To get a feel for how such data can be read, we start from a table of 8 crystals that contain silicon. Their volume per atom and density were calculated with MACE-MPA-0 in MACE 0.3.16. The mean atomic mass is listed only for comparison, since it can be found from the formula without any calculation.

| crystal | structure | volume per atom (Å³) | density (g/cm³) | mean atomic mass (u) |
|---|---|---|---|---|
| MgSiSb2 | Pna2_1 | 31.096 | 3.950 | 74.0 |
| Zr6HfTaSi8 | Pm | 17.216 | 6.821 | 70.7 |
| TiNi2WSi4 | P2/m | 13.155 | 7.281 | 57.7 |
| SiGe | I2_12_12_1 | 21.712 | 3.851 | 50.4 |
| CoNiMo2Si8 | P2/m | 14.121 | 5.235 | 44.5 |
| Ti3NiSi4 | Pm | 14.004 | 4.663 | 39.3 |
| ZrSiGeN4 | Pm | 13.330 | 4.413 | 35.4 |
| ZrSi3O8 | C2 | 18.237 | 2.303 | 25.3 |

- Reading down the column, we find that the volume per atom is largest for MgSiSb2, at 31.096 Å³, and smallest for TiNi2WSi4, at 13.155 Å³.
- There is a clear inverse trend between the volume per atom and the density. On the whole, the crystals with a larger volume per atom show a lower density.
- Not every pair follows the trend, however. Zr6HfTaSi8 has a larger volume per atom than ZrSiGeN4, with 17.216 Å³ compared with 13.330 Å³, but its density of 6.821 g/cm³ is higher than the 4.413 g/cm³ of ZrSiGeN4.
- The larger volume per atom of Zr6HfTaSi8 would, on its own, make it less dense than ZrSiGeN4. Its atoms, however, are heavier on average, 70.7 u compared with 35.4 u, and since density is mean atomic mass over volume per atom, this is why Zr6HfTaSi8 ends up the denser crystal.
- The volume per atom of TiNi2WSi4 (13.155 Å³) is almost equal to that of ZrSiGeN4 (13.330 Å³), and yet their values of density are clearly apart: 7.281 g/cm³ for TiNi2WSi4 and 4.413 g/cm³ for ZrSiGeN4.
- It can also help to split the table into groups. The 3 crystals that contain nickel have a mean volume per atom of 13.760 Å³, while the rest have a mean of 20.318 Å³.

These results do not tell us whether all of the crystals can really be made. Some of them have so far appeared only in calculations.